## Results for crystals of space group P2/m that contain oxygen: effective electron mass and formation energy

For 15 crystals of space group P2/m that contain oxygen, the effective electron mass and formation energy were calculated with PBE using Quantum ESPRESSO, and the results are collected in the table below.

```json
[
  {"crystal": "AlInCu2O4", "electron mass (mₑ)": 0.55, "formation energy (eV/atom)": -1.523},
  {"crystal": "TaSbO5", "electron mass (mₑ)": 0.35, "formation energy (eV/atom)": -1.950},
  {"crystal": "AlGaCu2O4", "electron mass (mₑ)": 0.55, "formation energy (eV/atom)": -1.661},
  {"crystal": "Al2GaInCu4O8", "electron mass (mₑ)": 0.54, "formation energy (eV/atom)": -1.577},
  {"crystal": "GaInCu2O4", "electron mass (mₑ)": 0.47, "formation energy (eV/atom)": -1.187},
  {"crystal": "Ba4SnPbO8", "electron mass (mₑ)": 0.48, "formation energy (eV/atom)": -2.064},
  {"crystal": "SrLi8CdB4O12", "electron mass (mₑ)": 0.73, "formation energy (eV/atom)": -2.282},
  {"crystal": "MgZnSi2O6", "electron mass (mₑ)": 0.38, "formation energy (eV/atom)": -2.295},
  {"crystal": "SrLi8MgB4O12", "electron mass (mₑ)": 0.58, "formation energy (eV/atom)": -2.402},
  {"crystal": "HfSn3O8", "electron mass (mₑ)": 0.24, "formation energy (eV/atom)": -2.085},
  {"crystal": "ZrHfTi2O8", "electron mass (mₑ)": 1.05, "formation energy (eV/atom)": -3.052},
  {"crystal": "ScInCu2O4", "electron mass (mₑ)": 0.66, "formation energy (eV/atom)": -1.729},
  {"crystal": "VAlCd4O8", "electron mass (mₑ)": 0.55, "formation energy (eV/atom)": -1.583},
  {"crystal": "InCu2BiO4", "electron mass (mₑ)": 0.56, "formation energy (eV/atom)": -0.976},
  {"crystal": "NaLiIr2O4", "electron mass (mₑ)": 1.21, "formation energy (eV/atom)": -0.958}
]
```

Knowing the formation energy of a crystal in this table tells us little about its effective electron mass. Of the crystals in the table, 3 contain lithium. Their mean effective electron mass is 0.84 mₑ, whereas that of the rest is 0.53 mₑ. Although the formation energy of InCu2BiO4 (-0.976 eV/atom) is almost equal to that of NaLiIr2O4 (-0.958 eV/atom), their effective electron masses differ clearly, at 0.56 mₑ and 1.21 mₑ. The largest effective electron mass here is that of NaLiIr2O4, 1.21 mₑ, and the smallest is found for HfSn3O8, 0.24 mₑ.